## Crystals of four elements: calculated effective electron mass, minimum direct gap and mean nearest-neighbour distance

The table below lists the effective electron mass, minimum direct gap and mean nearest-neighbour distance of 7 crystals of four elements, calculated with PBE in CP2K.

<table>
<tr><th>crystal</th><th>electron mass (mₑ)</th><th>minimum direct gap (eV)</th><th>mean nearest-neighbour distance (Å)</th></tr>
<tr><td>YNbGe2O8 (I-4)</td><td>1.4</td><td>2.80</td><td>1.87</td></tr>
<tr><td>LaLuAl2O6 (Pm)</td><td>0.5</td><td>2.23</td><td>1.96</td></tr>
<tr><td>YGa2InN4 (P2/m)</td><td>0.2</td><td>0.55</td><td>2.11</td></tr>
<tr><td>KLaSn2O6 (Amm2)</td><td>0.2</td><td>1.18</td><td>2.21</td></tr>
<tr><td>Sr2ZrPbO6 (I4/m)</td><td>0.4</td><td>1.96</td><td>2.22</td></tr>
<tr><td>ZrCuAgS3 (Cmcm)</td><td>0.4</td><td>0.53</td><td>2.45</td></tr>
<tr><td>Cs2Ge2Br3Cl3 (P-4m2)</td><td>0.2</td><td>0.91</td><td>2.96</td></tr>
</table>

At the top of the mean nearest-neighbour distance range sits Cs2Ge2Br3Cl3 with 2.96 Å. At the bottom is YNbGe2O8 with 1.87 Å. Mean nearest-neighbour distance and minimum direct gap tend to move in opposite directions here, with some exceptions. Compare Sr2ZrPbO6 with YGa2InN4. The mean nearest-neighbour distance of Sr2ZrPbO6 is larger (2.22 Å against 2.11 Å), yet its minimum direct gap (1.96 eV) is larger than that of YGa2InN4 (0.55 eV).